# A table of mean nearest-neighbour distance, elastic constant C12 and Debye temperature for crystals of the CsCl type

We calculated the mean nearest-neighbour distance, elastic constant C12 and Debye temperature for 6 crystals of the CsCl type and collected the results in the table below. The method was PBEsol, and the program was SIESTA.

| crystal | mean nearest-neighbour distance (Å) | C12 (GPa) | elastic Debye temperature (K) |
|---|---|---|---|
| VCr | 2.50 | 162.69 | 452 |
| VMn | 2.46 | 142.57 | 622 |
| YAu | 3.06 | 90.40 | 223 |
| MgAu | 2.83 | 83.74 | 244 |
| YZn | 3.04 | 57.11 | 298 |
| CsBr | 3.66 | 9.70 | 149 |

- Of all the crystals, CsBr had the largest mean nearest-neighbour distance (3.66 Å), while VMn had the smallest (2.46 Å).
- The mean nearest-neighbour distance and the Debye temperature tended to move in opposite directions. Crystals whose mean nearest-neighbour distance was larger mostly had a Debye temperature that was lower.
- Not all crystals followed this. Compared with MgAu, YZn had a larger mean nearest-neighbour distance, 3.04 Å against 2.83 Å, and still a higher Debye temperature, 298 K against 244 K.